The band gaps of 11 crystals that contain gallium follow. They were calculated with VASP 6.6.1, using LAK. The atomic positions and cells were relaxed with PBE before this step. The mean atomic mass is not a calculated result. It follows from the formula.

```
crystal,structure,band gap (eV),mean atomic mass (u)
GaIn3Sb2P2,R3m,0.00,90.0
Al2Ga2PN3,P3m1,0.00,33.3
AlGa2InSb4,Pmm2,0.32,96.0
Ga2BAs3,P3m1,0.33,62.5
Ga4In2As3N3,P3m1,0.00,64.6
AlGaIn2N4,Aem2,1.51,47.8
LuAlGa2O6,R3,4.40,43.7
Lu3GaO6,R3,4.41,69.1
Lu2Ga3In3,Pmm2,0.00,112.9
Al2Ga2SbAs3,R3m,0.45,67.5
Ca2GaAuO4,P4/mmm,0.00,51.4
```

Split the table. The 3 crystals that contain oxygen average 2.94 eV in band gap. The others average 0.33 eV. No consistent relation between the band gap and the mean atomic mass appears in this set.